The table lists the density of states near the Fermi level and net spin moment per atom of 10 films with (111) faces. The values were calculated with r2SCAN in the unnamed code. The crystal structures had been relaxed with PBEsol before these calculations.

| crystal | crystal structure | film | DOS within 0.2 eV of the Fermi level (states/eV per atom) | net moment per atom (μB) |
|---|---|---|---|---|
| Fe3Pt(111) | Cu3Au type | 4.2 Å | 0.79 | 2.45 |
| FeNi3(111) | – | 8 Å, Ni at the surface | 0.54 | 1.30 |
| CoNi6Cu(111) | – | 8 Å, Co at the surface | 0.92 | 0.77 |
| CuRu3(111) | Cu3Au type | 8.6 Å | 0.99 | 0.61 |
| Ni6CuPt(111) | – | 8 Å, Pt at the surface | 0.95 | 0.60 |
| MnBe3(111) | Cu3Au type | 5.6 Å | 0.49 | 0.52 |
| Ni3Cu(111) | – | 8 Å, Cu at the surface | 1.02 | 0.48 |
| Ni6CuAg(111) | – | 8 Å, Ag at the surface | 1.00 | 0.47 |
| Ti2Co3Pt3(111) | – | 8 Å, Pt at the surface | 0.68 | 0.41 |
| Rb2OsBr6(111) | Fm-3m | 11.9 Å | 0.48 | 0.22 |

The smallest net spin moment per atom is found for Rb2OsBr6(111), with 0.22 μB. The largest is found for Fe3Pt(111), with 2.45 μB. The density of states near the Fermi level does not follow the net spin moment per atom in any clear way here.